### Computed density of states near the Fermi level, volume per atom, formation energy and density of crystals that contain tin

This table covers 7 crystals that contain tin. Its columns show the density of states near the Fermi level, volume per atom, formation energy and density. Each value is the result of a calculation with PBEsol, done in SIESTA 5.4.2.

| crystal | structure | DOS within 0.2 eV of the Fermi level (states/eV per atom) | volume per atom (Å³) | formation energy (eV/atom) | density (g/cm³) |
|---|---|---|---|---|---|
| CdSnTeSe | R3m | 0.149 | 27.13 | -0.3850 | 6.70 |
| NiSn | P6/mmm | 0.653 | 17.08 | -0.1807 | 8.62 |
| In2Au2SnSb | P-4m2 | 0.394 | 24.75 | -0.0957 | 9.66 |
| Cu4PdSn | F-43m | 0.479 | 13.49 | -0.0839 | 9.83 |
| InAu2SnSb | P3m1 | 0.422 | 23.98 | -0.0221 | 10.38 |
| ZrSiSnC | Pmn2_1 | 0.556 | 16.85 | 0.0511 | 6.16 |
| Si3Sn | Pmma | 0.153 | 23.28 | 0.0936 | 3.62 |

As a rule, the density of states near the Fermi level goes down as the volume per atom goes up. It is a tendency, not a law. Not every crystal fits. NiSn has a larger volume per atom than Cu4PdSn, 17.08 Å³ against 13.49 Å³. Yet its density of states near the Fermi level is higher, 0.653 states/eV per atom against 0.479 states/eV per atom. The density of states near the Fermi level ranges from 0.149 states/eV per atom for CdSnTeSe up to 0.653 states/eV per atom for NiSn.

Calculations like these cannot tell whether every one of these crystals can actually be made. Some exist only on paper.